### A table of crystals with the cubic perovskite structure with their volume per atom and density

This table holds calculated volume per atom and density for 14 crystals with the cubic perovskite structure. The method was PBE+D3, run in CP2K.

<table>
<tr><th>crystal</th><th>volume per atom (Å³)</th><th>density (g/cm³)</th></tr>
<tr><td>LaAlO3</td><td>10.9</td><td>6.5</td></tr>
<tr><td>SrSnO3</td><td>14.0</td><td>6.0</td></tr>
<tr><td>BaSnO3</td><td>14.8</td><td>6.8</td></tr>
<tr><td>CsCdH3</td><td>15.9</td><td>5.2</td></tr>
<tr><td>CsCdF3</td><td>18.9</td><td>5.3</td></tr>
<tr><td>CsPbF3</td><td>23.2</td><td>5.7</td></tr>
<tr><td>CsCdBr3</td><td>34.7</td><td>4.6</td></tr>
<tr><td>CsPbCl3</td><td>37.1</td><td>4.0</td></tr>
<tr><td>CsPbBr3</td><td>41.7</td><td>4.6</td></tr>
<tr><td>CsGeI3</td><td>43.5</td><td>4.5</td></tr>
<tr><td>TlPbI3</td><td>48.2</td><td>5.5</td></tr>
<tr><td>CsSnI3</td><td>49.2</td><td>4.3</td></tr>
<tr><td>RbPbI3</td><td>50.0</td><td>4.5</td></tr>
<tr><td>CsPbI3</td><td>51.2</td><td>4.7</td></tr>
</table>

On the whole, a crystal with a higher density has a smaller volume per atom. This is a tendency, not a law. Compare CsPbI3 and CsPbCl3. CsPbI3 has the higher density, 4.7 g/cm³ against 4.0 g/cm³. But its volume per atom, 51.2 Å³, is larger than the 37.1 Å³ of CsPbCl3.

Compare CsPbI3 with CsPbCl3. The first has more volume per atom but the higher density. The whole reason is its heavier atoms: 144 u on average, against 89 u. Density is mean atomic mass over volume per atom. For the 3 crystals that contain oxygen, the density averages 6.4 g/cm³. For all the others it averages 4.8 g/cm³.